A table of Debye temperature, bulk modulus and mean nearest-neighbour distance for crystals that contain copper

What follows is a table of 13 crystals that contain copper together with their Debye temperature, bulk modulus and mean nearest-neighbour distance. The values are not measured but calculated, using PET-OMat-S as implemented in UPET.

```json
[
  {"crystal": "Cr3CuN", "structure": "Pm-3m", "elastic Debye temperature (K)": 529.19, "bulk modulus (GPa)": 193, "mean nearest-neighbour distance (Å)": 2.05},
  {"crystal": "Cu2WSnO6", "structure": "R-3", "elastic Debye temperature (K)": 475.26, "bulk modulus (GPa)": 177, "mean nearest-neighbour distance (Å)": 1.99},
  {"crystal": "Ti2CoCu", "structure": "P4/nmm", "elastic Debye temperature (K)": 425.05, "bulk modulus (GPa)": 139, "mean nearest-neighbour distance (Å)": 2.55},
  {"crystal": "Al2CoCu", "structure": "Pmc2_1", "elastic Debye temperature (K)": 418.87, "bulk modulus (GPa)": 131, "mean nearest-neighbour distance (Å)": 2.47},
  {"crystal": "MnZnAlCu", "structure": "P4mm", "elastic Debye temperature (K)": 410.55, "bulk modulus (GPa)": 117, "mean nearest-neighbour distance (Å)": 2.60},
  {"crystal": "AlCuIr2", "structure": "P3m1", "elastic Debye temperature (K)": 366.81, "bulk modulus (GPa)": 207, "mean nearest-neighbour distance (Å)": 2.60},
  {"crystal": "TiNi2Cu", "structure": "R3m", "elastic Debye temperature (K)": 332.14, "bulk modulus (GPa)": 150, "mean nearest-neighbour distance (Å)": 2.53},
  {"crystal": "CoCu5AgPt", "structure": "Pmm2", "elastic Debye temperature (K)": 294.88, "bulk modulus (GPa)": 147, "mean nearest-neighbour distance (Å)": 2.56},
  {"crystal": "AlCuTeS", "structure": "I2_12_12_1", "elastic Debye temperature (K)": 288.90, "bulk modulus (GPa)": 60, "mean nearest-neighbour distance (Å)": 2.40},
  {"crystal": "HfTiCuAs3", "structure": "Pmm2", "elastic Debye temperature (K)": 285.07, "bulk modulus (GPa)": 109, "mean nearest-neighbour distance (Å)": 2.65},
  {"crystal": "Cu3TeSe", "structure": "P4mm", "elastic Debye temperature (K)": 232.82, "bulk modulus (GPa)": 70, "mean nearest-neighbour distance (Å)": 2.51},
  {"crystal": "ZnCuAgSnSe4", "structure": "C2", "elastic Debye temperature (K)": 209.50, "bulk modulus (GPa)": 50, "mean nearest-neighbour distance (Å)": 2.50},
  {"crystal": "CuRhSbAs", "structure": "P3m1", "elastic Debye temperature (K)": 190.82, "bulk modulus (GPa)": 102, "mean nearest-neighbour distance (Å)": 2.59}
]
```

The Debye temperature broadly follows the bulk modulus, so that crystals whose bulk modulus is higher tend to have a Debye temperature that is higher too. A departure from this tendency is seen for AlCuIr2 and Ti2CoCu. Of the two, AlCuIr2 has the higher bulk modulus, 207 GPa compared with 139 GPa, whereas its Debye temperature, 366.81 K, is lower than the 425.05 K of Ti2CoCu. The comparison of TiNi2Cu with Al2CoCu also runs against the trend. With a bulk modulus of 150 GPa, TiNi2Cu exceeds the 131 GPa of Al2CoCu and thus has the higher bulk modulus, but its Debye temperature (332.14 K) is lower than the value of 418.87 K obtained for Al2CoCu. Among these crystals the Debye temperature is highest for Cr3CuN, at 529.19 K, and lowest for CuRhSbAs, at 190.82 K.